Each row is one of 6 crystals of space group I4/m that contain tungsten, and the columns give the lattice parameter a, maximum zone-centre phonon frequency without LO shift, elastic constant C33 and minimum optical phonon frequency. The numbers are calculated, using PET-OMAD-S as implemented in UPET.

```
crystal     a (Å)  max. phonon at Γ, no LO shift (cm⁻¹)  C33 (GPa)  min. optical phonon at Γ (cm⁻¹)
Sr2MgWS6   6.5365                                   426        112                              −43
Sr2MgWSe6  6.7715                                   292         88                              −80
Ta4WC5     6.9909                                   666        666                              −63
TiW4       7.0428                                   281        378                              146
AgW4       7.1016                                   195        375                              129
Li4WO4     7.6757                                   824        260                              226
```

If you sort by minimum optical phonon frequency, the lattice parameter a tends to climb along with it. It is a tendency, not a strict rule. One pair that breaks the pattern is Sr2MgWS6 and Sr2MgWSe6. The minimum optical phonon frequency of Sr2MgWS6 is −43 cm⁻¹ and that of Sr2MgWSe6 is −80 cm⁻¹, yet the lattice parameter a of Sr2MgWS6, 6.5365 Å, is smaller than the 6.7715 Å of Sr2MgWSe6. The lattice parameter a spans from 6.5365 Å for Sr2MgWS6 up to 7.6757 Å for Li4WO4. Look at the signs first. Imaginary phonon frequencies get printed as negative numbers, so a minus sign in this table means the crystal isn't stable in this arrangement.